# Table of Fermi velocity and density of states near the Fermi level for crystals of two elements

Calculated data: Fermi velocity and density of states near the Fermi level of 12 crystals of two elements. Method: PBEsol+D3(BJ). Program: GPAW. Before these calculations, all structures had been relaxed with PBEsol. The column for mean atomic mass is not computed. It is taken from the chemical formula.

| crystal | structure | mean atomic mass (u) | mean Fermi velocity (×10⁵ m/s) | DOS within 0.2 eV of the Fermi level (states/eV per atom) |
|---|---|---|---|---|
| Al2Cu | antifluorite | 39.2 | 11.827 | 0.27 |
| MgAg | CsCl type | 66.1 | 12.815 | 0.27 |
| LiC | WC type | 9.5 | 8.863 | 0.33 |
| MgHg | CsCl type | 112.4 | 14.343 | 0.34 |
| AlSb | NiAs type | 74.4 | 8.162 | 0.37 |
| Mg3Bi | Cu3Au type | 70.5 | 10.307 | 0.37 |
| InSb | I-4m2 | 118.3 | 12.069 | 0.41 |
| Li3Sb | P4/mmm | 35.6 | 5.536 | 0.46 |
| ZnTe | rock salt | 96.5 | 6.529 | 0.48 |
| InAs | C2/m | 94.9 | 10.632 | 0.52 |
| LiC | rock salt | 9.5 | 5.540 | 0.56 |
| LiC | zinc blende | 9.5 | 3.657 | 1.12 |

The mean density of states near the Fermi level is 0.67 states/eV per atom over the 3 crystals that contain carbon. Over the others it is 0.39 states/eV per atom. Fermi velocity and density of states near the Fermi level tend to move in opposite directions. Where the Fermi velocity is higher, the density of states near the Fermi level is mostly lower. InSb goes against this: its Fermi velocity is higher than that of LiC (WC type) (12.069 ×10⁵ m/s against 8.863 ×10⁵ m/s), yet its density of states near the Fermi level is higher (0.41 states/eV per atom against 0.33 states/eV per atom).